## Results for silicon vacancies in crystals that contain carbon: defect formation energy, outward shift of the neighbours and density of states near the Fermi level

The following values of defect formation energy, outward shift of the neighbours and density of states near the Fermi level were obtained from PBEsol calculations in the unnamed plane-wave code for 15 silicon vacancies in crystals that contain carbon.

```
crystal      crystal structure                                                                                defect  defect formation energy (eV)  mean outward shift of neighbours (Å)  DOS within 0.4 eV of the Fermi level (states/eV per atom)
Si4GeC3                   Amm2                                            Si vacancy (next to 4 C), cell of 47 atoms                         3.426                                  0.37                                                       0.17
TaSi3C4                     Cm                                            Si vacancy (site 1 of 3), cell of 23 atoms                         2.100                                  0.16                                                       0.31
NbWSi2C4                  P3m1                                            Si vacancy (site 1 of 2), cell of 31 atoms                         6.192                                  0.19                                                       0.41
Si5GeSnC                    Cm                                            Si vacancy (site 4 of 5), cell of 31 atoms                         0.187                                 -0.52                                                       0.19
MoSiC2                    P3m1                                            Si vacancy (site 2 of 2), cell of 31 atoms                         6.522                                  0.25                                                       0.43
Si7C                        Cm  Si vacancy (site 6 of 7), −0.75% biaxial strain in the (001) plane, cell of 31 atoms                         2.388                                  0.11                                                       0.22
Si4Ge3Sn4C5                 Pm                                            Si vacancy (site 2 of 4), cell of 31 atoms                         0.859                                  0.08                                                       0.17
Si4C                      C2/m                                            Si vacancy (site 2 of 4), cell of 29 atoms                         0.775                                 -0.39                                                       0.16
Si4GeC                    P3m1                                  Si vacancy (next to 1 Ge and 3 Si), cell of 23 atoms                         1.532                                 -0.42                                                       0.22
Si5C                     I-4m2                                            Si vacancy (site 2 of 3), cell of 53 atoms                         0.854                                 -0.34                                                       0.12
WSiC2                   P6_3mc                                                          Si vacancy, cell of 31 atoms                         4.330                                  0.20                                                       0.36
NbSi3C4                   P3m1                                            Si vacancy (site 3 of 3), cell of 31 atoms                         6.196                                  0.29                                                       0.29
Nb2WSi3C6                 P3m1                                            Si vacancy (site 1 of 3), cell of 47 atoms                         5.825                                  0.23                                                       0.31
Nb2Si3C5                  Imm2                                            Si vacancy (site 2 of 2), cell of 29 atoms                         2.207                                  0.30                                                       0.30
TiMoSi2C4                 P3m1                                            Si vacancy (site 2 of 2), cell of 31 atoms                         4.369                                  0.24                                                       0.26
```

- On the whole, a larger outward shift of the neighbours goes together with a higher defect formation energy in this table.
- One exception concerns the Si vacancy in Nb2Si3C5 and the Si vacancy in NbWSi2C4. The outward shift of the neighbours is larger for the Si vacancy in Nb2Si3C5 (0.30 Å) than for the Si vacancy in NbWSi2C4 (0.19 Å), while the defect formation energy of the Si vacancy in Nb2Si3C5, at 2.207 eV, is lower than that of the Si vacancy in NbWSi2C4, at 6.192 eV.
- The tendency is also not followed by the Si vacancy in Si4GeC3 relative to the Si vacancy in MoSiC2. At 0.37 Å, the outward shift of the neighbours of the Si vacancy in Si4GeC3 is larger than that of the Si vacancy in MoSiC2 (0.25 Å), whereas the defect formation energy of the Si vacancy in Si4GeC3, at 3.426 eV, is lower than that of the Si vacancy in MoSiC2, at 6.522 eV.
- Of all crystals listed, the Si vacancy in Si4GeC3 has the largest outward shift of the neighbours (0.37 Å), while the Si vacancy in Si5GeSnC has the smallest (-0.52 Å).

All defects considered are neutral. Their energies are given for atoms exchanged with the pure elements.